CP2K 2026.2 was used with PBE+D4 to calculate the band gap, volume per atom and density of 15 crystals that contain sulfur. The table gives the results. The mean atomic mass is not a calculated result. It follows from the formula.

| crystal | mean atomic mass (u) | band gap (eV) | volume per atom (Å³) | density (g/cm³) |
|---|---|---|---|---|
| BaS (rock salt) | 85 | 2.128 | 32.5 | 4.323 |
| Zn2SeS (P-4m2) | 60 | 1.585 | 21.2 | 4.740 |
| GaS (R-3m) | 51 | 1.359 | 21.2 | 3.994 |
| NaAg2PS4 (P-42_1m) | 50 | 1.334 | 22.5 | 3.677 |
| CdZnS2 (R3m) | 60 | 1.312 | 22.3 | 4.502 |
| ZnCdSeS (P3m1) | 72 | 1.155 | 24.2 | 4.958 |
| Zn4S3O (P-43m) | 47 | 1.079 | 17.5 | 4.430 |
| Zn2HgSe2S (I-4m2) | 87 | 0.389 | 23.8 | 6.062 |
| Al4TeSeS2 (R3m) | 47 | 0.316 | 24.0 | 3.268 |
| Ga4TeSeS2 (R3m) | 69 | 0.311 | 24.0 | 4.761 |
| In4TeSeS2 (R3m) | 91 | 0.203 | 29.0 | 5.216 |
| LaS (rock salt) | 85 | 0.000 | 24.9 | 5.704 |
| Cu2AuAsS4 (P-42m) | 66 | 0.000 | 19.5 | 5.604 |
| KAlTeS (Pmm2) | 56 | 0.000 | 31.7 | 2.955 |
| CaCuSO (Pmmm) | 38 | 0.000 | 16.4 | 3.844 |

- The band gap falls steadily down the group: Al4TeSeS2 0.316 eV, Ga4TeSeS2 0.311 eV, In4TeSeS2 0.203 eV.
- Sorting by the density does not sort the band gap in any clear way.
- With 4.740 g/cm³ and 4.761 g/cm³, the density of Zn2SeS and Ga4TeSeS2 is nearly the same. The band gap of Zn2SeS is 1.585 eV, that of Ga4TeSeS2 is 0.311 eV.

With PBE+D4, calculated band gaps tend to be too small.